### Zinc-doped crystals and their distance to the site's neighbours and change in volume per atom

The table lists the distance to the site's neighbours and change in volume per atom of 18 zinc-doped crystals. All values were calculated with rVV10 in the unnamed plane-wave code.

```
crystal      crystal structure                      defect  mean distance to neighbours (Å)  change in volume (%)
GeBi2Te4                  R-3m  Zn-doped, cell of 28 atoms                           3.3400                  -1.3
Sc2Ge2Te5                P-3m1  Zn-doped, cell of 36 atoms                           3.3059                   0.1
AlGe2SbTe5                P3m1  Zn-doped, cell of 36 atoms                           3.1671                   0.6
HfIn2Se3                P2_1/m  Zn-doped, cell of 24 atoms                           3.1581                  -2.1
BiSb5Te6Se3                 Cm  Zn-doped, cell of 30 atoms                           3.0050                  -1.1
In3Te4                    R-3m  Zn-doped, cell of 28 atoms                           2.9766                  -1.7
GeSb2Te2Se2                R3m  Zn-doped, cell of 28 atoms                           2.9672                  -1.4
InSe                       R3m  Zn-doped, cell of 28 atoms                           2.8775                  -1.9
GeSb2Te4                   R3m  Zn-doped, cell of 28 atoms                           2.6570                   0.1
Ga4Te3S                     Cm  Zn-doped, cell of 32 atoms                           2.6073                  -0.8
HfS2                 CdI2 type  Zn-doped, cell of 27 atoms                           2.5819                  -2.1
SnS2                    P6_3mc  Zn-doped, cell of 24 atoms                           2.5606                  -3.5
MoS2                  P6_3/mmc  Zn-doped, cell of 54 atoms                           2.5300                   0.6
GeSe                      Pnma  Zn-doped, cell of 32 atoms                           2.4247                   0.6
GeS2                  P4_2/nmc  Zn-doped, cell of 24 atoms                           2.3272                  -0.8
LiAlO2                P4_12_12  Zn-doped, cell of 32 atoms                           2.1375                   3.4
HgCN2                   P2_1/c  Zn-doped, cell of 32 atoms                           2.0053                  -2.6
BN                    P6_3/mmc  Zn-doped, cell of 48 atoms                           1.8914                   4.4
```

Zn-doped GeBi2Te4 has the largest distance to the site's neighbours, with 3.3400 Å. Zn-doped BN has the smallest, with 1.8914 Å. For these crystals, knowing the distance to the site's neighbours does not help to guess the change in volume per atom.